### Maximum atomic spin moment and density of states near the Fermi level: results for crystals of three elements

Here are the calculated maximum atomic spin moment and density of states near the Fermi level of 16 crystals of three elements. Method: r2SCAN, run in GPAW. The relaxed structures come from rev-vdW-DF2.

| crystal | max. spin moment of an atom (μB) | DOS within 0.2 eV of the Fermi level (states/eV per atom) |
|---|---|---|
| FeNiSe2 (P-4m2) | 2.9 | 0.833 |
| CrTeSe (P3m1) | 2.7 | 0.423 |
| TaCrTe4 (P-6m2) | 2.7 | 0.738 |
| CoH2O2 (P-3m1) | 2.7 | 0.995 |
| CrMoTe4 (P-6m2) | 2.6 | 0.362 |
| CrWTe4 (P-6m2) | 2.6 | 0.377 |
| MnFeSe2 (P-4m2) | 2.5 | 0.421 |
| NbFeSe4 (P-6m2) | 2.4 | 0.503 |
| MoBiF (P-6m2) | 1.8 | 0.791 |
| MoSbF (P-6m2) | 1.8 | 0.775 |
| ReSnSe4 (P2/m) | 1.3 | 0.415 |
| V2Ge2O5 (P-3m1) | 1.2 | 0.418 |
| VWS4 (P-6m2) | 0.9 | 0.168 |
| VReSe4 (P-6m2) | 0.9 | 0.558 |
| Co2SeS (P4mm) | 0.4 | 0.845 |
| MoPF (P-6m2) | 0.3 | 0.783 |

In maximum atomic spin moment, MoPF sits at the bottom with 0.3 μB. FeNiSe2 sits at the top with 2.9 μB. There is no clear trend between density of states near the Fermi level and maximum atomic spin moment among these crystals. MnFeSe2 and V2Ge2O5 have nearly the same density of states near the Fermi level (0.421 states/eV per atom and 0.418 states/eV per atom). Their maximum atomic spin moment differs clearly: 2.5 μB against 1.2 μB.